**Calculated lattice parameter a, formation energy, bulk modulus and Fermi velocity for crystals with the Heusler structure that contain tin**

For 15 crystals with the Heusler structure that contain tin, we compute the lattice parameter a, formation energy, bulk modulus and Fermi velocity with PBEsol, using VASP, and collect the results in the table below.

```
crystal   a (Å)  formation energy (eV/atom)  bulk modulus (GPa)  mean Fermi velocity (×10⁵ m/s)
LiCo2Sn  5.8532                      −0.054              142.67                           3.136
LiNi2Sn  5.9187                      −0.298              125.24                           5.474
Ni2AgSn  6.0873                      −0.101              158.56                           6.369
MgNi2Sn  6.0938                      −0.312              129.50                           6.603
Ni2AuSn  6.1047                      −0.163              173.35                           6.739
CoRu2Sn  6.1112                       0.164              217.43                           2.019
LuNi2Sn  6.3115                      −0.544              134.23                           3.986
MnPd2Sn  6.3228                      −0.386              153.19                           6.365
Li2AgSn  6.4092                      −0.324               48.34                          10.840
LuRu2Sn  6.4614                      −0.383              175.70                           2.704
LiPdSn2  6.6774                      −0.413               81.66                           7.784
YPd2Sn   6.6933                      −0.897              124.91                           5.066
YAg2Sn   6.9080                      −0.422               86.44                           8.290
YAu2Sn   6.9258                      −0.728              104.48                          10.341
Ac2ZnSn  7.8987                      −0.449               49.33                           3.787
```

Of all the crystals here, Ac2ZnSn shows the largest lattice parameter a, at 7.8987 Å, while LiCo2Sn shows the smallest lattice parameter a, at 5.8532 Å. Most crystals follow one pattern here: the higher the formation energy, the smaller the lattice parameter a.

The trend breaks for CoRu2Sn and LiNi2Sn. Although the formation energy of CoRu2Sn is higher (0.164 eV/atom, compared with −0.298 eV/atom for LiNi2Sn), the lattice parameter a of CoRu2Sn is larger (6.1112 Å, compared with 5.9187 Å). LuRu2Sn and LuNi2Sn also break the trend. The formation energy of LuRu2Sn is higher (−0.383 eV/atom versus −0.544 eV/atom), yet LuRu2Sn has a larger lattice parameter a, 6.4614 Å against 6.3115 Å. The mean lattice parameter a is 6.1032 Å for the 5 crystals that contain nickel, compared with 6.6261 Å for the rest of the table.